## Calculated maximum atomic spin moments for crystals that contain tellurium

For 17 crystals that contain tellurium, maximum atomic spin moments were calculated with PBEsol in GPAW. The table sums up what came out. All structures used here come from an earlier relaxation with PBE. The mean atomic mass in the table is not a calculated result. It follows directly from the formula.

```
crystal,max. spin moment of an atom (μB),mean atomic mass (u)
MnAl2Te4 (I-42m),4.1,88
Sr2NiTeO6 (I4/m),1.6,46
NiCu2Te3 (P-6m2),0.0,95
Ga2FeTe4 (P-42m),3.0,101
Mn2ZnTe3 (P-3m1),3.9,93
Zr2InMo2Te8 (Imm2),0.0,116
Fe4Te3Se (Fmm2),1.8,86
Li2Fe3TeO8 (P6_3mc),3.5,31
NaCrTeS4 (P2/m),2.7,47
MgMn2Te3 (P-3m1),4.1,86
Mn2TeSe (P-6m2),3.9,79
Co3Te4 (Fd-3m),0.1,98
Mn2TeO (P-6m2),3.8,63
MnZn5Te6 (P3m1),4.2,96
NbVTe5 (Amm2),1.8,112
Zn5FeTe6 (P3m1),3.1,96
Mn2CdTe3 (P-3m1),4.0,101
```

The mean atomic mass hardly differs between NiCu2Te3 (95 u) and MnZn5Te6 (96 u), while the maximum atomic spin moment clearly does (0.0 μB and 4.2 μB). Knowing the mean atomic mass of a crystal here tells you little about its maximum atomic spin moment. The 7 crystals that contain manganese have a mean maximum atomic spin moment of 4.0 μB, against 1.8 μB for the rest.